Crystals of three elements: density, density of states near the Fermi level and volume per atom

Here we collect calculated values of the density, density of states near the Fermi level and volume per atom for 13 crystals of three elements. Every value comes from AM05 calculations run in SIESTA 5.4.2.

| crystal | density (g/cm³) | DOS within 0.2 eV of the Fermi level (states/eV per atom) | volume per atom (Å³) |
|---|---|---|---|
| Co3Pb2S2 (R-3m) | 9.513 | 0.709 | 16.342 |
| Cs2MoBr6 (Fm-3m) | 4.642 | 0.668 | 33.434 |
| WMoN2 (P3m1) | 11.037 | 0.638 | 11.577 |
| Ni4GeSn (P-6m2) | 9.355 | 0.630 | 12.606 |
| Sc3InN (Pm-3m) | 5.029 | 0.462 | 17.415 |
| NiCu2Sn (P2_1/m) | 9.441 | 0.436 | 13.389 |
| ZrHf3N2 (Amm2) | 11.875 | 0.433 | 15.258 |
| Ti2HgN2 (P4mm) | 6.883 | 0.422 | 15.648 |
| AlNi2As (Pmc2_1) | 6.993 | 0.356 | 13.018 |
| Al3InCu2 (Fmm2) | 5.699 | 0.341 | 15.677 |
| Zr2CN (P4/mmm) | 7.041 | 0.249 | 12.292 |
| ZnPbTe2 (R-3m) | 7.744 | 0.151 | 28.292 |
| Ga3As2N (P3m1) | 5.378 | 0.098 | 19.197 |

The highest density of states near the Fermi level in the table belongs to Co3Pb2S2, at 0.709 states/eV per atom, and the lowest to Ga3As2N, at 0.098 states/eV per atom. Across the table, the density does not follow the density of states near the Fermi level in any clear way.